Using the unnamed code with r2SCAN, we calculated the maximum gap near the Fermi level, maximum shift of a host atom and defect formation energy of 12 hydrogen interstitials. Here are the numbers.

| crystal | crystal structure | defect | max. gap near the Fermi level (eV) | max. shift of a host atom (Å) | defect formation energy (eV) |
|---|---|---|---|---|---|
| Sr6AlGaN6 | P-6 | H interstitial, cell of 29 atoms | 0.719 | 0.3 | 0.059 |
| ScAl3C3 | P6_3/mmc | H interstitial, cell of 57 atoms | 0.310 | 0.4 | 0.748 |
| CsAgO | I4/mmm | H interstitial, cell of 37 atoms | 1.739 | 0.3 | 0.952 |
| CsAgC2 | P4_2/mmc | H interstitial, cell of 33 atoms | 2.026 | 0.6 | 1.144 |
| Ga3Sb2As | Imm2 | H interstitial, cell of 31 atoms | 0.376 | 0.5 | 1.654 |
| Sc2AlGaO6 | Cm | H interstitial, cell of 31 atoms | 3.634 | 0.2 | 1.799 |
| In6AsP5 | C222 | H interstitial, cell of 25 atoms | 0.870 | 0.5 | 1.836 |
| GeSnO4 | P2/c | H interstitial, cell of 25 atoms | 2.353 | 0.2 | 1.899 |
| Mg2SeS | R3m | H interstitial, cell of 33 atoms | 1.453 | 0.0 | 2.116 |
| YAlIn2O6 | R3 | H interstitial, cell of 41 atoms | 3.012 | 0.2 | 2.138 |
| SrCl2 | fluorite | H interstitial, cell of 25 atoms | 3.743 | 0.0 | 2.215 |
| Y2O3 | R-3c | H interstitial, cell of 31 atoms | 2.119 | 0.1 | 2.358 |

Broadly speaking, the crystals whose maximum shift of a host atom is larger are the ones whose defect formation energy is lower. One exception is the H interstitial in CsAgC2 compared with the H interstitial in Sr6AlGaN6: the H interstitial in CsAgC2 has the larger maximum shift of a host atom of the two (0.6 Å against 0.3 Å), yet its defect formation energy is higher (1.144 eV against 0.059 eV).

A further exception shows up for the H interstitial in In6AsP5 and the H interstitial in CsAgO. With 0.5 Å against 0.3 Å, the H interstitial in In6AsP5 has the larger maximum shift of a host atom of the two, while its defect formation energy (1.836 eV) is higher than that of the H interstitial in CsAgO (0.952 eV). The highest defect formation energy in the table belongs to the H interstitial in Y2O3 (2.358 eV), and the lowest to the H interstitial in Sr6AlGaN6 (0.059 eV). For the defects, we take the neutral charge state and measure energies against the pure elements as the source and sink of atoms.